Results for films with (110) faces that contain nitrogen: electron affinity, surface energy and minimum direct gap

Listed below are the calculated electron affinity, surface energy and minimum direct gap of 9 films with (110) faces that contain nitrogen. All values come from PBEsol calculations carried out in Quantum ESPRESSO 7.5.

| crystal | crystal structure | film | electron affinity (eV) | surface energy (J/m²) | minimum direct gap (eV) |
|---|---|---|---|---|---|
| SiN2(110) | Pa-3 | 9.4 Å | 5.03 | 4.66 | 0.7 |
| InN(110) | zinc blende | 8.8 Å | 4.80 | 1.47 | 0.5 |
| TaNO(110) | P2_1/c | 7.0 Å | 3.69 | 1.81 | 1.9 |
| InAlN2(110) | P4/mmm | 6.6 Å | 3.50 | 0.79 | 1.5 |
| Mg3BN3(110) | P4/mmm | 10.9 Å | 3.32 | 0.80 | 0.8 |
| LiZnN(110) | half-Heusler | 8.6 Å | 3.23 | 1.17 | 0.6 |
| Sc2InN3(110) | I4/mmm | 9.1 Å | 2.95 | 1.12 | 1.2 |
| Sc2GaN3(110) | I4/mmm | 8.8 Å | 2.85 | 1.13 | 1.1 |
| Ca3BN3(110) | P4/mmm | 7.5 Å | 2.07 | 0.67 | 0.9 |

In most cases, the crystals with a higher surface energy are also those with a larger electron affinity. One exception concerns Sc2GaN3(110) and InAlN2(110). The surface energy is higher for Sc2GaN3(110) (1.13 J/m²) than for InAlN2(110) (0.79 J/m²), while the electron affinity of Sc2GaN3(110), at 2.85 eV, is smaller than that of InAlN2(110), at 3.50 eV. The surface energy is highest for SiN2(110), at 4.66 J/m², and lowest for Ca3BN3(110), at 0.67 J/m².